# Sheets that contain selenium: layer spacing and energy above the bulk

For 11 sheets that contain selenium, the layer spacing and energy above the bulk were calculated with rev-vdW-DF2, using VASP, and are listed in the table.

```
crystal,form,layer spacing (Å),energy above the bulk (J/m²)
ScGe2SbSe5,2 layers,16.087,0.486
ScInSe3,2 layers,9.775,0.432
GeTeSe,2 layers,6.438,0.428
GeBi2Se4,2 layers,13.224,0.417
NbTeSe,2 layers,6.730,0.417
ReMo2Se3S3,2 layers,6.332,0.407
W2SnSe2S4,2 layers,6.157,0.378
Zr2TiSe6,2 layers,6.102,0.361
MnSeS,2 layers,5.863,0.358
Zr2Se3S,3 layers,6.090,0.335
SnSeS,4 layers,6.052,0.302
```

Of all entries, MnSeS shows the smallest layer spacing, 5.863 Å, while ScGe2SbSe5 shows the largest, 16.087 Å. As a rule, the layer spacing is larger where the energy above the bulk is higher, though the trend is not strict. For GeTeSe and GeBi2Se4, the relation is reversed. The energy above the bulk of GeTeSe is higher (0.428 J/m² against 0.417 J/m²), but its layer spacing is smaller (6.438 Å against 13.224 Å). On average, the layer spacing is 11.916 Å for the 3 crystals that contain germanium, and 6.638 Å for the rest.